Calculated with PBEsol in VASP, the degree of spin polarisation near the Fermi level, density, formation energy and density of states near the Fermi level of 8 crystals of three elements are collected in the table below.

| crystal | structure | degree of spin polarisation (%) | density (g/cm³) | formation energy (eV/atom) | DOS within 0.2 eV of the Fermi level (states/eV per atom) |
|---|---|---|---|---|---|
| MnNi2Pt | R-3m | 2 | 12.4 | 0.044 | 1.493 |
| CaCoO3 | cubic perovskite | 77 | 4.8 | −1.801 | 0.669 |
| GdScSi4 | I-4m2 | 15 | 4.9 | −0.553 | 0.421 |
| MnNi6Pt | Pmm2 | 55 | 11.1 | −0.049 | 1.385 |
| Co4NiGe | P-6m2 | 62 | 9.3 | 0.002 | 1.339 |
| CoNiPd2 | Pmm2 | 73 | 10.8 | 0.047 | 1.074 |
| CoNi2Pt3 | P4/mmm | 49 | 16.4 | −0.091 | 1.352 |
| MnZnS2 | P-6m2 | 0 | 3.9 | −0.478 | 0.237 |

The table shows a tendency for a higher density to go along with a higher density of states near the Fermi level. Compared with CaCoO3, GdScSi4 has the higher density (4.9 g/cm³ against 4.8 g/cm³), yet its density of states near the Fermi level, at 0.421 states/eV per atom against 0.669 states/eV per atom, is lower. With 16.4 g/cm³, CoNi2Pt3 has the highest density listed, while MnZnS2 has the lowest at 3.9 g/cm³.